Computed band gaps of crystals of space group Cm that contain sulfur

Listed are 8 crystals of space group Cm that contain sulfur with their band gaps, as calculated in GPAW 26.7.0 with PBEsol. These calculations used structures relaxed previously with PBE+D3(BJ). The mean atomic mass was derived from the formula alone.

```
crystal,mean atomic mass (u),band gap (eV)
W2MoSe3S3,89,0.80
NbWSe2S2,83,0.00
W3MoSe4S4,91,0.73
Mo4SeS7,57,0.69
HfPtSe3S,107,0.25
TaNbSe2S2,83,0.00
WMo2S6,63,0.78
W4SeS7,87,0.81
```

The data gave no sign of a clear link between mean atomic mass and band gap. Of the crystals listed, 4 contain molybdenum. Their mean band gap was 0.75 eV, that of the others 0.27 eV.

With PBEsol, calculated band gaps usually come out smaller than the measured values.